## Calculated band gaps of crystals that contain arsenic

Below are the band gaps of 9 crystals that contain arsenic. They were calculated, not measured. The method was PBE+D3, and the program was CP2K. The crystal structures had been relaxed with PBE before these calculations. Unlike the other columns, the mean atomic mass is fixed by the formula.

\begin{tabular}{lrr}
\hline
crystal & band gap (eV) & mean atomic mass (u) \\
\hline
GaInSbAs (I-4m2) & 0.000 & 95 \\
AlGa4Sb3AsP (P1) & 0.204 & 78 \\
Al2Ga8Sb6AsP3 (P1) & 0.274 & 76 \\
Al2GaSb2As (P3m1) & 0.165 & 74 \\
Cu8SbAs3 (Amm2) & 0.000 & 71 \\
LiGaAsI (R3m) & 0.669 & 70 \\
Ga4SbAsP2 (R3m) & 0.000 & 67 \\
Ga3BAs4 (P-43m) & 0.515 & 65 \\
B4As3N (Pmm2) & 0.186 & 35 \\
\hline
\end{tabular}

Cu8SbAs3 and LiGaAsI have nearly the same mean atomic mass, 71 u and 70 u. Their band gaps differ clearly, 0.000 eV against 0.669 eV. The mean atomic mass and the band gap show no clear relation in this table. The 6 crystals that contain antimony have a mean band gap of 0.107 eV. The others have a mean of 0.457 eV.